# Calculated layer spacing, energy above the bulk and mean nearest-neighbour distance of sheets that contain oxygen

All values of layer spacing, energy above the bulk and mean nearest-neighbour distance in the table refer to 17 sheets that contain oxygen and were computed with UPET at the PET-OMat-S+D3(BJ) level.

| crystal | form | layer spacing (Å) | energy above the bulk (J/m²) | mean nearest-neighbour distance (Å) |
|---|---|---|---|---|
| LaIO | 2 layers | 9.073 | 0.342 | 2.75 |
| Tl2O | 4 layers | 6.347 | 0.404 | 2.55 |
| Bi2S2O | 2 layers | 13.826 | 0.678 | 2.50 |
| InBrO | 2 layers | 8.684 | 0.214 | 2.33 |
| ZrHfTeO3 | 2 layers | 8.004 | 0.487 | 2.17 |
| SnO | 3 layers | 5.668 | 0.419 | 2.15 |
| ZnSn3O4 | 3 layers | 4.633 | 0.423 | 2.10 |
| MgSn2O3 | 2 layers | 4.620 | 0.382 | 2.06 |
| CdMoTeO6 | 2 layers | 9.108 | 0.546 | 1.87 |
| NiO2 | 2 layers | 4.474 | 0.461 | 1.87 |
| Nb2O5 | 2 layers | 7.054 | 0.544 | 1.86 |
| AlOF | 3 layers | 5.839 | 0.379 | 1.85 |
| Ta2Mo2O11 | 2 layers | 8.467 | 0.429 | 1.81 |
| TaVO5 | 2 layers | 6.950 | 0.485 | 1.81 |
| V2O5 | 2 layers | 4.427 | 0.450 | 1.72 |
| Cu2SO4 | 3 layers | 3.641 | 0.607 | 1.60 |
| MnC2O6 | 2 layers | 4.905 | 0.099 | 1.36 |

Comparing the energy above the bulk with the mean nearest-neighbour distance, we find no clear trend in this table. The energy above the bulk ranges from 0.099 J/m² for MnC2O6 to 0.678 J/m² for Bi2S2O.